### Calculated Debye temperature, volume per atom and shear modulus of crystals that contain scandium

The table holds calculated Debye temperature, volume per atom and shear modulus for 7 crystals that contain scandium. The method was PBEsol, and the program was VASP.

```
crystal	elastic Debye temperature (K)	volume per atom (Å³)	shear modulus (GPa)
ScSe (rock salt)	355.46	19.699	43
ScGaCu2O4 (R-3m)	449.23	11.791	50
LuScGa2O6 (P-3m1)	524.83	11.347	84
Sc3InN (Pm-3m)	532.19	17.269	89
ScHf3N4 (Pm-3m)	579.69	11.244	182
ScN (P6_3/mmc)	615.57	13.199	71
YSc2GaN4 (Cmmm)	664.46	11.566	113
```

The volume per atom ranges from 11.244 Å³ for ScHf3N4 to 19.699 Å³ for ScSe. Crystals with a larger volume per atom mostly have a lower shear modulus.

Sc3InN has a larger volume per atom than ScGaCu2O4 (17.269 Å³ against 11.791 Å³). Yet its shear modulus is higher: 89 GPa against 50 GPa. 3 crystals in the table contain gallium. Their mean volume per atom is 11.568 Å³. The other crystals have a mean volume per atom of 15.353 Å³. Compare ScGaCu2O4 with YSc2GaN4. The volume per atom is almost equal, 11.791 Å³ and 11.566 Å³. But the shear modulus is 50 GPa for ScGaCu2O4 and 113 GPa for YSc2GaN4.